For this screening we calculated the effective electron mass and band gap of 11 crystals that contain aluminium using RPBE as implemented in VASP 6.6.1, and the results are collected in the table. All calculations start from structures relaxed earlier with PBEsol.

```
crystal       structure  electron mass (mₑ)  band gap (eV)
AlBiO3              R3c                0.42          2.974
CsAlSiO4             P1                0.45          4.310
ScAlIn2O6            R3                0.34          2.794
Al2AsP              R3m                0.33          1.456
CsAlSiO4           Pnc2                0.46          4.076
Al6Sb3AsP2         Pmm2                0.28          0.935
Al4SiO8            C2/m                0.40          4.680
TaNbAl2O8            Cm                1.50          3.683
Mg2AlInP2O10       P2_1                0.56          4.036
YAlN2              P3m1                0.32          2.059
Y2ScAlIn4N8        P3m1                0.18          0.950
```

There is a general tendency for a larger effective electron mass to come with a larger band gap, with some exceptions. Not every crystal fits, though. Al4SiO8 has a band gap of 4.680 eV against 3.683 eV for TaNbAl2O8, but its effective electron mass, at 0.40 mₑ, is smaller than the 1.50 mₑ of TaNbAl2O8. The 7 crystals that contain oxygen have a mean effective electron mass of 0.59 mₑ, compared with 0.28 mₑ for the rest.